Here are 12 crystals of space group Cmmm that contain tin with their mean nearest-neighbour distance and band gap, all calculated with LDA in SIESTA 5.4.2. The calculations do not tell us whether every one of these crystals can be made, and some are known only on paper.

```
crystal     mean nearest-neighbour distance (Å)  band gap (eV)
SnSiO4                                     1.83          1.961
SiGe2SnO8                                  1.85          1.668
SiSn3O8                                    1.90          0.987
Ti2SnPb3O9                                 2.09          2.314
GeSnS2O2                                   2.12          0.000
GeSnSe2O2                                  2.17          0.000
Ba4SnPbO8                                  2.22          1.714
TiSnSe4                                    2.53          0.000
HfSnSe4                                    2.61          0.000
ZrSnSe4                                    2.64          0.000
CuSn2                                      2.73          0.000
SnPb3S4                                    2.91          0.000
```

The mean nearest-neighbour distance is largest for SnPb3S4, at 2.91 Å, and smallest for SnSiO4, at 1.83 Å. As a rule, though not a strict one, a crystal with a larger band gap has a smaller mean nearest-neighbour distance.

Compare Ti2SnPb3O9 with SiGe2SnO8. The band gap is 2.314 eV for Ti2SnPb3O9 and 1.668 eV for SiGe2SnO8. The mean nearest-neighbour distance is 2.09 Å and 1.85 Å. So Ti2SnPb3O9 has the larger band gap and yet the larger mean nearest-neighbour distance. I find the same kind of exception when I compare Ba4SnPbO8 with SiSn3O8. With 1.714 eV against 0.987 eV, Ba4SnPbO8 has the larger band gap, and still its mean nearest-neighbour distance is larger: 2.22 Å, where SiSn3O8 gives 1.90 Å. With one element going down a group (TiSnSe4 2.53 Å, ZrSnSe4 2.64 Å, HfSnSe4 2.61 Å), the mean nearest-neighbour distance changes direction along the way.